Calculated minimum direct gap and ionisation energy of films with (11-20) faces that contain tellurium

For 10 films with (11-20) faces that contain tellurium we calculated the minimum direct gap and ionisation energy with PBEsol, using the unnamed code. The results are collected in the table below.

```
crystal             crystal structure                     film  minimum direct gap (eV)  ionisation energy (eV)
Mg2Zn3TeSe4(11-20)                R3m                    8.2 Å                    2.064                     5.8
ZnCdTe2(11-20)                   P3m1                    6.6 Å                    1.990                     5.5
Zn2Hg3Te4Se(11-20)                R3m                    4.4 Å                    1.664                     5.2
Mg2CdHgTe4(11-20)                P3m1                    9.2 Å                    1.657                     5.5
Zn2Cd2TeS3(11-20)                P3m1                    8.1 Å                    1.532                     5.4
Cd2TeSe(11-20)                   P3m1                    8.9 Å                    1.522                     5.6
HgCdTe2(11-20)                   P3m1                    6.9 Å                    1.432                     5.3
MgZnHgTe3(11-20)                 P3m1                   11.2 Å                    1.248                     5.2
Hg2Pb3Te5(11-20)                    –  11 Å, Hg at the surface                    0.645                     4.8
PbTe(11-20)                 NiAs type                   13.5 Å                    0.582                     4.4
```

Broadly speaking, the ionisation energy follows the minimum direct gap: where one is larger, the other is usually higher. Zn2Hg3Te4Se(11-20) and Cd2TeSe(11-20) depart from this pattern: with 1.664 eV against 1.522 eV, Zn2Hg3Te4Se(11-20) has the larger minimum direct gap, yet its ionisation energy of 5.2 eV is lower than the 5.6 eV found for Cd2TeSe(11-20). Mg2Zn3TeSe4(11-20) shows the largest minimum direct gap (2.064 eV) and PbTe(11-20) the smallest (0.582 eV). The 5 crystals that contain zinc have a mean minimum direct gap of 1.700 eV, compared with 1.168 eV for the remainder.